## Band gaps for crystals of space group R3

For 14 crystals of space group R3, I calculated the band gaps with r2SCAN, using GPAW. The values are collected below. The crystal structures had been relaxed with PBE before these calculations. Unlike the other columns, the mean atomic mass is taken from the formula rather than from any calculation.

```
crystal	band gap (eV)	mean atomic mass (u)
ScAlGa2Se6	0.95	68.52
AlGa3O6	3.70	33.21
Li2NbPS6	1.04	33.01
La2LuAlO6	4.57	57.58
LiTa2AuO6	1.91	66.18
ScGa2InO6	3.15	39.52
AlBi3O6	2.67	74.99
CaSc2HfO6	5.00	40.45
CrFe3O6	0.98	31.55
Sc2AlInO6	4.24	32.77
ScTiFe2O6	0.00	30.05
LiTa2AgO6	2.68	57.27
NaLiNb2O6	3.66	31.17
LiTa2CuO6	1.25	52.84
```

At the upper end of the band gap values is CaSc2HfO6 with 5.00 eV. At the lower end is ScTiFe2O6 with 0.00 eV. In this set of crystals, the mean atomic mass and the band gap do not appear to be related in any clear way. Going down the group in the series LiTa2CuO6 1.25 eV, LiTa2AgO6 2.68 eV, LiTa2AuO6 1.91 eV, the band gap does not change in one direction. For AlGa3O6 the mean atomic mass is 33.21 u, and for Li2NbPS6 it is 33.01 u, so the two are close. Their band gaps, however, are 3.70 eV and 1.04 eV. These results say nothing about whether all the crystals can be made, and a number of them are purely hypothetical.